# Lattice parameter a and bulk modulus for a set of crystals of space group Pa-3

We calculated the lattice parameter a and bulk modulus of 7 crystals of space group Pa-3. The method was LDA, and the program was SIESTA.

```
crystal  a (Å)  bulk modulus (GPa)
ZrTe2     7.03               74.77
TiSe2     6.23              101.29
HfSe2     6.47              106.19
PtS2      5.80              160.75
WS2       5.81              177.98
GeO2      4.70              266.25
RuO2      4.79              343.27
```

As a rule, the lattice parameter a is smaller where the bulk modulus is higher. The rule does not always hold. TiSe2 and HfSe2 are a counterexample. With 106.19 GPa against 101.29 GPa, HfSe2 has the higher bulk modulus. But its lattice parameter a is larger: 6.47 Å, against 6.23 Å for TiSe2. The bulk modulus is highest for RuO2 (343.27 GPa) and lowest for ZrTe2 (74.77 GPa).